Status of the volume per atom, density, shear modulus and bulk modulus calculations for crystals that contain sulfur

This report covers 12 crystals that contain sulfur. For each of them I calculated the volume per atom, density, shear modulus and bulk modulus with PET-OMAD-S in UPET, and the table gives the values.

| crystal | structure | volume per atom (Å³) | density (g/cm³) | shear modulus (GPa) | bulk modulus (GPa) |
|---|---|---|---|---|---|
| Cd8Te6SeS | Cm | 32.1 | 5.7 | 13 | 42.94 |
| Sn2Pb2Se3S | I4/mmm | 26.7 | 7.1 | 23 | 50.69 |
| Mg2Cd2HgSe4S | Pm | 26.7 | 5.1 | 14 | 50.28 |
| Na2Cd3SeS3 | R3m | 25.3 | 4.1 | 14 | 38.99 |
| AlInS2 | C2/c | 23.2 | 3.7 | 12 | 24.43 |
| Zn2Cd2SeS3 | Cm | 22.6 | 4.9 | 23 | 63.25 |
| Ga2HgS4 | I-4 | 22.2 | 5.0 | 22 | 38.73 |
| SiS2 | P3_221 | 21.0 | 2.4 | 19 | 35.22 |
| HfW2SnS8 | C2/m | 20.7 | 6.1 | 26 | 38.42 |
| AlGa2InS6 | R3 | 18.7 | 4.2 | 32 | 88.38 |
| Ti2Ge2SeS | P4mm | 15.9 | 6.1 | 70 | 116.54 |
| CdSO4 | Cmcm | 13.2 | 4.4 | 27 | 58.91 |

On the whole, a higher bulk modulus is mostly found in the crystals whose shear modulus is higher. The trend fails for HfW2SnS8 and Mg2Cd2HgSe4S. HfW2SnS8 leads in shear modulus, 26 GPa to 14 GPa, and yet its bulk modulus of 38.42 GPa is lower than the 50.28 GPa of Mg2Cd2HgSe4S. Among these results, AlInS2 has the lowest bulk modulus (24.43 GPa) and Ti2Ge2SeS the highest bulk modulus (116.54 GPa).